The table lists Young's modulus, mean nearest-neighbour distance and bulk modulus for 10 crystals of space group Imm2, calculated with SevenNet-0 in SevenNet 0.13.0. The column for mean atomic mass is computed from the formula alone.

| crystal | Young's modulus (GPa) | mean nearest-neighbour distance (Å) | mean atomic mass (u) | bulk modulus (GPa) |
|---|---|---|---|---|
| ScGaCu2O4 | 114.0 | 1.904 | 38 | 136.8 |
| MgCo2O3 | 77.4 | 1.985 | 32 | 108.2 |
| Al3PN2 | 154.6 | 1.988 | 23 | 127.3 |
| ScTa2GaO8 | 224.1 | 1.989 | 50 | 190.2 |
| ZrHf2CN2 | 295.1 | 2.278 | 81 | 241.5 |
| Al3SbAsP | 70.9 | 2.466 | 51 | 66.8 |
| Ga3SbAsP | 58.2 | 2.474 | 73 | 55.1 |
| FeCoNi | 117.8 | 2.481 | 58 | 123.3 |
| AlIn2SbAs2 | 46.4 | 2.631 | 88 | 46.1 |
| In3SbAsP | 39.9 | 2.674 | 95 | 42.5 |

ZrHf2CN2 has the highest Young's modulus, at 295.1 GPa. In3SbAsP has the lowest, at 39.9 GPa. The data show a tendency for bulk modulus to increase with Young's modulus: entries with a higher Young's modulus mostly have a higher bulk modulus. The tendency does not hold for Al3PN2 compared with ScGaCu2O4. With Young's modulus values of 154.6 GPa and 114.0 GPa, their bulk moduli are 127.3 GPa and 136.8 GPa, so the bulk modulus of Al3PN2 is lower. The 4 crystals that contain antimony have a mean Young's modulus of 53.9 GPa. For the others the mean is 163.8 GPa. Replacing one element by the next member of its group lowers the Young's modulus at each step: Al3SbAsP 70.9 GPa, Ga3SbAsP 58.2 GPa, In3SbAsP 39.9 GPa. Calculations of this type leave open whether these crystals can all be made. Some of them have so far existed only on paper.